The formation energy and density in the following table were computed in SevenNet with SevenNet-0, for 13 crystals that contain oxygen.

```
crystal                    formation energy (eV/atom)  density (g/cm³)
ZrSn3O8 (I-42m)                               -1.9932              6.7
TaAsO4 (Pnna)                                 -2.1532              6.4
HfTiO4 (I4_1/a)                               -3.3141              7.5
Si2GeSnO8 (P3)                                -2.1536              2.8
LiAgO (half-Heusler)                          -0.6641              5.4
ZrHfO4 (C2)                                   -3.1812              3.1
TaHgO3 (cubic perovskite)                     -1.9094             10.9
LuSc2AlO6 (R3)                                -3.4175              5.6
ZrHfSn2O8 (I-4)                               -2.5075              7.5
Y4ZrHfO10 (Amm2)                              -3.5489              5.1
CuSiO3 (Imm2)                                 -1.6901              5.2
AlGaCu2O4 (Pnnm)                              -1.7290              5.5
Sb2POF (P4/nmm)                               -0.9402              5.8
```

Of all the crystals here, TaHgO3 has the highest density (10.9 g/cm³), while Si2GeSnO8 has the lowest (2.8 g/cm³). I don't see a clear connection between the density and the formation energy in these results. LuSc2AlO6 and AlGaCu2O4 are a useful pair here: almost the same density (5.6 g/cm³ versus 5.5 g/cm³), but a clearly different formation energy (-3.4175 eV/atom versus -1.7290 eV/atom).